Shear modulus, Debye temperature, density of states near the Fermi level and elastic constant C44 in a set of crystals of space group Pm-3m

The following table gives the shear modulus, Debye temperature, density of states near the Fermi level and elastic constant C44 for 12 crystals of space group Pm-3m. The values are results of PBEsol calculations run in the unnamed plane-wave code.

| crystal | shear modulus (GPa) | elastic Debye temperature (K) | DOS within 0.2 eV of the Fermi level (states/eV per atom) | C44 (GPa) |
|---|---|---|---|---|
| Zr3HfCN3 | 172.15 | 638 | 0.282 | 139.0 |
| LaB6 | 134.68 | 806 | 0.130 | 92.1 |
| Ca3GeP | 23.11 | 325 | 0.907 | 15.9 |
| Y3MgN | 50.88 | 392 | 1.068 | 55.1 |
| Zr3HfN4 | 164.39 | 622 | 0.322 | 122.2 |
| ZrV3N4 | 173.32 | 803 | 0.825 | 132.2 |
| ZrTi3N4 | 185.41 | 849 | 0.412 | 148.6 |
| Mn4N | 158.53 | 692 | 0.951 | 142.1 |
| Zr3TaC4 | 191.24 | 676 | 0.214 | 174.2 |
| GaCd3N | 14.30 | 176 | 0.577 | 14.0 |
| Lu3MgO | 56.65 | 298 | 0.454 | 61.0 |
| Ca3GeN | 40.64 | 423 | 0.742 | 44.2 |

The Debye temperature ranges from 176 K for GaCd3N to 849 K for ZrTi3N4. As a rule, though not without exceptions, a higher elastic constant C44 is accompanied by a higher Debye temperature. The trend does not hold for all pairs. The elastic constant C44 of Zr3HfCN3 is higher than that of LaB6 (139.0 GPa against 92.1 GPa), but its Debye temperature is lower (638 K against 806 K). The 5 crystals that contain zirconium have a mean Debye temperature of 718 K, compared with 445 K for the remaining ones.